The table lists gap between filled and empty levels and maximum atomic spin moment for 9 point defects in crystals that contain selenium, calculated with SCAN in VASP. The crystal structures had been relaxed with r2SCAN before these calculations.

```
crystal        crystal structure                                      defect  gap between filled and empty levels (eV)  max. spin moment of an atom (μB)
MgMnCr4Se8                 F-43m           Mg interstitial, cell of 29 atoms                                      0.00                              4.31
Mg4TeSe3                   P-43m                Mg vacancy, cell of 31 atoms                                      0.00                              0.32
Pb5Se2S3                    R-3m  Pb vacancy (site 2 of 3), cell of 29 atoms                                      0.00                              0.00
MoSe2                          –                                25% V, sheet                                      0.06                              0.76
Tl3AsSe3                     R3m                   I-doped, cell of 28 atoms                                      0.20                              0.17
MgScSe2I                   I-4m2                  Zr-doped, cell of 25 atoms                                      0.31                              0.60
Ba3SrH6Se12N2                P-6                   P-doped, cell of 24 atoms                                      0.36                              0.44
Sb3AsSe3                     R3m                   S-doped, cell of 28 atoms                                      0.61                              0.15
Mg2SeS                       R3m            H interstitial, cell of 33 atoms                                      1.42                              0.30
```

The maximum atomic spin moment is largest for the Mg interstitial in MgMnCr4Se8 (4.31 μB) and smallest for the Pb vacancy in Pb5Se2S3 (0.00 μB). Across the table, gap between filled and empty levels and maximum atomic spin moment vary without a clear relation.